Computed with SevenNet-0 (SevenNet): surface energy and mean nearest-neighbour distance for 10 films with (010) faces.

| crystal | crystal structure | film | surface energy (J/m²) | mean nearest-neighbour distance (Å) |
|---|---|---|---|---|
| Zr4CN3(010) | C2/m | 8.1 Å | 2.3 | 2.2179 |
| NiCu5(010) | C2/m | 11.3 Å | 1.5 | 2.4886 |
| Ti2SO(010) | Imm2 | 6.1 Å | 1.0 | 2.0927 |
| ScAl2InO6(010) | P2_1/c | 5.1 Å | 0.9 | 1.7970 |
| Nb2O5(010) | Pmmn | 19.3 Å | 0.6 | 1.8836 |
| CrSb2(010) | Pnnm | 3.4 Å | 0.6 | 2.7856 |
| TiNbO4(010) | Cmmm | 13.6 Å | 0.5 | 1.9615 |
| TiCrO4(010) | Cmmm | 9.7 Å | 0.3 | 1.8922 |
| MgMnS2(010) | Cm | 3.6 Å | 0.3 | 2.3659 |
| Ge2Sb2Te5(010) | Cm | 9.0 Å | 0.1 | 2.8241 |

Here the mean nearest-neighbour distance and the surface energy look unrelated. The mean nearest-neighbour distance ranges from 1.7970 Å for ScAl2InO6(010) to 2.8241 Å for Ge2Sb2Te5(010).